Crystals of space group I4mm: minimum direct gap and density

Using PBE in VASP, we calculated the minimum direct gap and density of 7 crystals of space group I4mm, and the results are listed below.

```
crystal    minimum direct gap (eV)  density (g/cm³)
SrMgTi2O6                    2.531            3.744
SrCaTiO4                     2.143            4.260
WSiO5                        1.722            4.592
ScBiSeO2                     1.888            7.096
ScBiTeO2                     1.486            7.357
CaYAlO4                      4.130            4.554
ScBiSO2                      2.211            6.531
```

The largest minimum direct gap in the table belongs to CaYAlO4 (4.130 eV). The smallest minimum direct gap belongs to ScBiTeO2 (1.486 eV). On the whole, minimum direct gap and density pull in opposite directions here: where the minimum direct gap is larger, the density is usually lower.

Counterexample: ScBiSeO2, minimum direct gap 1.888 eV, density 7.096 g/cm³, against WSiO5, minimum direct gap 1.722 eV, density 4.592 g/cm³. The minimum direct gap is larger for ScBiSeO2, the density higher. Moving one element down its group gives the series ScBiSO2 2.211 eV, ScBiSeO2 1.888 eV, ScBiTeO2 1.486 eV. The minimum direct gap decreases at each step. On average, the minimum direct gap is 1.862 eV for the 3 crystals that contain scandium, and 2.631 eV for the others.